# Crystals of three elements: minimum direct gap, volume per atom and density

Below are 11 crystals of three elements. Their minimum direct gap, volume per atom and density come from calculations with r2SCAN in VASP. The mean atomic mass is not a calculated result. It follows from the formula.

```
crystal	minimum direct gap (eV)	volume per atom (Å³)	density (g/cm³)	mean atomic mass (u)
AlBiO3 (cubic perovskite)	2.43	10.6	8.891	57
ZrHfO4 (I4_1/amd)	4.03	10.8	8.541	56
AlGa2N3 (I-4m2)	2.90	11.1	5.204	35
CaMgO2 (Pmmn)	5.04	11.6	3.446	24
Mg7CdO8 (P3m1)	1.67	12.3	3.460	26
SrTiO3 (I4/m)	3.35	14.1	4.312	37
ZrTiS4 (P-4m2)	0.60	19.6	3.779	45
GaAlP2 (Pmn2_1)	1.89	20.4	3.231	40
Ba3Zr2S7 (I4/mmm)	1.14	26.9	4.209	68
Pb8Se5S3 (C2/m)	0.66	28.4	7.854	134
Ga2PbTe4 (Cccm)	1.11	32.8	6.205	122
```

In the table, the minimum direct gap ranges from 0.60 eV for ZrTiS4 to 5.04 eV for CaMgO2. So CaMgO2 has the largest minimum direct gap and ZrTiS4 the smallest minimum direct gap. There is a trend in the table. Crystals with a larger minimum direct gap tend to have a smaller volume per atom. CaMgO2 and AlBiO3 go against this trend. The minimum direct gap of CaMgO2 is larger (5.04 eV against 2.43 eV). But its volume per atom is larger (11.6 Å³ against 10.6 Å³).